### A table of point defects in crystals that contain silver with their distance to the site's neighbours, substitution energy and density of states near the Fermi level

For 9 point defects in crystals that contain silver, the distance to the site's neighbours, substitution energy and density of states near the Fermi level were calculated with PBEsol, using VASP 6.6.1, and are collected in the table that follows.

```json
[
  {"crystal": "Ag2O", "crystal structure": "CdI2 type", "defect": "Cd-doped, cell of 27 atoms", "mean distance to neighbours (Å)": 2.244, "substitution energy (eV)": -1.401, "DOS within 0.4 eV of the Fermi level (states/eV per atom)": 0.52},
  {"crystal": "AlAg", "crystal structure": "R-3m", "defect": "Cu-doped, cell of 32 atoms", "mean distance to neighbours (Å)": 2.786, "substitution energy (eV)": 0.046, "DOS within 0.4 eV of the Fermi level (states/eV per atom)": 0.33},
  {"crystal": "Ag5Pb2O6", "crystal structure": "P-31m", "defect": "In-doped, cell of 26 atoms", "mean distance to neighbours (Å)": 2.188, "substitution energy (eV)": -1.457, "DOS within 0.4 eV of the Fermi level (states/eV per atom)": 0.08},
  {"crystal": "Al4Ag3", "crystal structure": "I4/mmm", "defect": "Cd-doped, cell of 35 atoms", "mean distance to neighbours (Å)": 2.874, "substitution energy (eV)": 0.347, "DOS within 0.4 eV of the Fermi level (states/eV per atom)": 0.31},
  {"crystal": "La2CuAgSi2", "crystal structure": "P-6m2", "defect": "Pb-doped, cell of 24 atoms", "mean distance to neighbours (Å)": 2.617, "substitution energy (eV)": 0.152, "DOS within 0.4 eV of the Fermi level (states/eV per atom)": 0.64},
  {"crystal": "Al5Ag", "crystal structure": "C2/m", "defect": "Pd-doped, cell of 36 atoms", "mean distance to neighbours (Å)": 2.801, "substitution energy (eV)": -1.556, "DOS within 0.4 eV of the Fermi level (states/eV per atom)": 0.34},
  {"crystal": "ScAg", "crystal structure": "CsCl type", "defect": "Au-doped, cell of 32 atoms", "mean distance to neighbours (Å)": 2.902, "substitution energy (eV)": -1.133, "DOS within 0.4 eV of the Fermi level (states/eV per atom)": 1.01},
  {"crystal": "MgAg3", "crystal structure": "I4/mmm", "defect": "Cu-doped, cell of 32 atoms", "mean distance to neighbours (Å)": 2.831, "substitution energy (eV)": 1.105, "DOS within 0.4 eV of the Fermi level (states/eV per atom)": 0.29},
  {"crystal": "LiAgOs2O6", "crystal structure": "R32", "defect": "B-doped, cell of 40 atoms", "mean distance to neighbours (Å)": 2.066, "substitution energy (eV)": 3.501, "DOS within 0.4 eV of the Fermi level (states/eV per atom)": 0.52}
]
```

For these crystals, knowing the substitution energy tells us little about the density of states near the Fermi level. Among these crystals, B-doped LiAgOs2O6 has the highest substitution energy and Pd-doped Al5Ag the lowest.